Results on mean nearest-neighbour distance and band gap for films that contain mercury

Listed below are the mean nearest-neighbour distance and band gap of 13 films that contain mercury. All values are calculated, with PBE as the method and Quantum ESPRESSO as the program.

```
crystal            crystal structure                     film  mean nearest-neighbour distance (Å)  band gap (eV)
Na3Ag2Hg4(10-10)                   –  14 Å, Ag at the surface                               3.0061            0.0
HgTe(10-10)                   P3_121                   14.9 Å                               2.7485            0.8
BeCdHgTe3(11-20)                P3m1                    6.7 Å                               2.6212            1.3
Ca4AgHgSi2(010)                    –   8 Å, Hg at the surface                               2.8581            0.0
Hg5Te3Se2(100)                    C2                   20.5 Å                               2.6915            0.2
ZnHg4Se5(11-20)                  R3m                    4.4 Å                               2.5563            1.3
Hg5Te2Se2S(11-20)                R3m                    6.8 Å                               2.6615            0.7
NaHg(001)                       Cmcm                    5.3 Å                               3.1537            0.0
CdHgSeS(11-20)                     –   8 Å, Se at the surface                               2.5427            1.0
Hg3Te2S(110)                       –   14 Å, S at the surface                               2.7170            0.0
SrHg(110)                  CsCl type                   14.2 Å                               3.4183            0.0
CdHg4Se5(100)                  I-4m2                    8.9 Å                               2.6295            0.6
HgS(10-10)                  wurtzite                    7.4 Å                               2.5058            0.7
```

- The mean nearest-neighbour distance ranges from 2.5058 Å for HgS(10-10) to 3.4183 Å for SrHg(110).
- The table shows a tendency for the mean nearest-neighbour distance to decrease as the band gap increases, though not without exceptions.
- One departure from the trend concerns HgTe(10-10) and CdHg4Se5(100). With a band gap of 0.8 eV, HgTe(10-10) lies above CdHg4Se5(100) at 0.6 eV, but its mean nearest-neighbour distance, 2.7485 Å, is larger than that of CdHg4Se5(100), 2.6295 Å.
- A similar departure is observed when BeCdHgTe3(11-20) is compared with HgS(10-10). The band gap is larger for BeCdHgTe3(11-20) (1.3 eV) than for HgS(10-10) (0.7 eV), whereas the mean nearest-neighbour distance of BeCdHgTe3(11-20) (2.6212 Å) is larger than that of HgS(10-10) (2.5058 Å).